### Crystals that contain tin: calculated shortest interatomic distances

For 6 crystals that contain tin, the shortest interatomic distances were calculated with PBE using the unnamed plane-wave code, and the results are collected in the table. Unlike the other columns, the mean atomic mass did not come from the calculations. It followed directly from the formula.

| crystal | shortest distance (Å) | mean atomic mass (u) |
|---|---|---|
| CsSnI3 (cubic perovskite) | 3.14 | 126.46 |
| SnSe (rock salt) | 3.03 | 98.84 |
| Sn2Pt (cubic Laves) | 2.96 | 144.17 |
| SrSnSe3 (cubic perovskite) | 2.66 | 88.65 |
| Cu2ZnSnSe4 (I-4) | 2.43 | 78.38 |
| Cu2ZnSnS4 (I-4) | 2.32 | 54.93 |

A larger shortest interatomic distance tended to go with a higher mean atomic mass in this set. Against this tendency, CsSnI3 had a larger shortest interatomic distance than Sn2Pt (3.14 Å against 2.96 Å) but a mean atomic mass that was lower (126.46 u against 144.17 u). CsSnI3 gave the largest shortest interatomic distance of all the crystals listed (3.14 Å), and Cu2ZnSnS4 gave the smallest shortest interatomic distance (2.32 Å).